Transverse speed of sound, mean nearest-neighbour distance and shear modulus across crystals of space group R3, computed values

For 7 crystals of space group R3 we computed the transverse speed of sound, mean nearest-neighbour distance and shear modulus with PBE in VASP, and the results are collected in the table.

```
crystal    transverse speed of sound (km/s)  mean nearest-neighbour distance (Å)  shear modulus (GPa)
Sc3AlO6                                 4.8                                1.990                88.03
AlGa3O6                                 4.2                                1.927                97.82
Li2TaSbO6                               4.0                                1.983               102.11
AlIn3O6                                 3.3                                2.017                72.31
NaLiTa2O6                               3.2                                2.001                71.64
Li2PbTeO6                               3.1                                1.989                64.03
CaCdSn2O6                               2.9                                2.123                49.42
```

CaCdSn2O6 has the largest mean nearest-neighbour distance in the table, at 2.123 Å, and AlGa3O6 has the smallest mean nearest-neighbour distance, at 1.927 Å. A smaller mean nearest-neighbour distance is usually found in the crystals with a higher shear modulus, although not in every case. Compare AlIn3O6 with Li2PbTeO6. Although AlIn3O6 has a higher shear modulus (72.31 GPa versus 64.03 GPa), its mean nearest-neighbour distance is larger (2.017 Å versus 1.989 Å).